The 8 crystals of space group I-4m2 that contain carbon in the table come with their band gap and mean nearest-neighbour distance. These are PBE results from GPAW.

```
crystal    band gap (eV)  mean nearest-neighbour distance (Å)
Si2PbC3            1.119                               1.9785
Si3Ge2C            0.000                               2.2121
Si2SnC3            1.148                               1.9617
Ge4SnC5            1.465                               2.0257
Ge2Sn3C            0.000                               2.4859
Si2GeSnC2          0.000                               2.0960
Si2GeC3            1.444                               1.9196
Ge5C               0.000                               2.2997
```

A larger mean nearest-neighbour distance mostly goes with a smaller band gap here. Ge4SnC5 and Si2SnC3 go against this tendency. Ge4SnC5 has the larger mean nearest-neighbour distance (2.0257 Å against 1.9617 Å), but its band gap is larger (1.465 eV against 1.148 eV). The band gap decreases steadily along Si2GeC3 1.444 eV, Si2SnC3 1.148 eV, Si2PbC3 1.119 eV.